Each row of the table is one of 12 crystals that contain caesium, and the columns give the volume per atom and maximum zone-centre phonon frequency without LO shift. These values were obtained by calculation with PBE in GPAW 26.7.0.

| crystal | volume per atom (Å³) | max. phonon at Γ, no LO shift (cm⁻¹) |
|---|---|---|
| CsI (CsCl type) | 50.89 | 46.70 |
| CsRbI2 (R-3m) | 56.35 | 70.74 |
| CsTlBrCl (P4mm) | 43.06 | 108.57 |
| CsRb3Br2Cl2 (I4/mmm) | 42.30 | 109.97 |
| Cs2SnI6 (Fm-3m) | 48.52 | 150.34 |
| Cs2Cu2IBr5 (Fmm2) | 34.75 | 277.15 |
| CsKSnCl6 (F-43m) | 31.91 | 285.71 |
| Cs4SnS4 (P-43m) | 40.14 | 307.64 |
| CsMgCl3 (P6_3/mmc) | 29.97 | 362.44 |
| Cs2NaInF6 (Fm-3m) | 18.59 | 447.57 |
| Cs2NaFeF6 (Fm-3m) | 17.54 | 459.25 |
| Cs2PdC2 (P-3m1) | 30.28 | 1810.66 |

Of all the crystals listed, CsRbI2 has the largest volume per atom and Cs2NaFeF6 the smallest volume per atom, with 56.35 Å³ and 17.54 Å³. As a rough rule, crystals with a larger volume per atom tend to have a lower maximum zone-centre phonon frequency without LO shift.

Not every pair follows this rule. Cs2PdC2 has a larger volume per atom than Cs2NaInF6 (30.28 Å³ against 18.59 Å³), yet its maximum zone-centre phonon frequency without LO shift is higher: 1810.66 cm⁻¹ against 447.57 cm⁻¹. Averaged over the 4 crystals that contain iodine, the volume per atom is 47.63 Å³, compared with 31.72 Å³ for the remaining crystals. For CsMgCl3, the volume per atom is 29.97 Å³ and the maximum zone-centre phonon frequency without LO shift is 362.44 cm⁻¹. For Cs2PdC2, the volume per atom is 30.28 Å³, close to that of CsMgCl3, but the maximum zone-centre phonon frequency without LO shift is 1810.66 cm⁻¹.